Calculated density, Poisson's ratio and longitudinal speed of sound of crystals that contain arsenic

For 8 crystals that contain arsenic, the density, Poisson's ratio and longitudinal speed of sound were calculated with MACE-MPA-0, using MACE. The results are given in the table below.

\begin{tabular}{lrrr}
\hline
crystal & density (g/cm³) & Poisson's ratio & longitudinal speed of sound (km/s) \\
\hline
Al12BiSb4AsP6 (Cm) & 3.63 & 0.319 & 5.5 \\
Al3InAs2N2 (P3m1) & 4.41 & 0.354 & 5.4 \\
AlGaBAs3 (C222\_1) & 4.57 & 0.288 & 5.2 \\
AlGa2SbAs2 (Pm) & 4.76 & 0.287 & 4.5 \\
Ga3As2P (P3m1) & 4.76 & 0.273 & 5.1 \\
ZnSnAsP (R3m) & 4.83 & 0.305 & 4.1 \\
Mg4CdHgAs4 (Pm) & 5.26 & 0.381 & 3.5 \\
Hf3As2S3 (P-62m) & 8.06 & 0.334 & 4.0 \\
\hline
\end{tabular}

- At the upper end of the density values is Hf3As2S3, with 8.06 g/cm³. At the lower end is Al12BiSb4AsP6, with 3.63 g/cm³.
- The longitudinal speed of sound and the density mostly move in opposite directions. A crystal with a higher longitudinal speed of sound usually has a lower density.
- Compare Hf3As2S3 and Mg4CdHgAs4: the longitudinal speed of sound is higher for Hf3As2S3 (4.0 km/s as opposed to 3.5 km/s), yet the density of Hf3As2S3 is higher, at 8.06 g/cm³ against 5.26 g/cm³.
- The mean density is 4.34 g/cm³ for the 4 crystals that contain aluminium, and 5.73 g/cm³ for all the others.

Not all of these crystals are known to be makeable. Some exist only on paper, and calculations of this kind do not settle the question.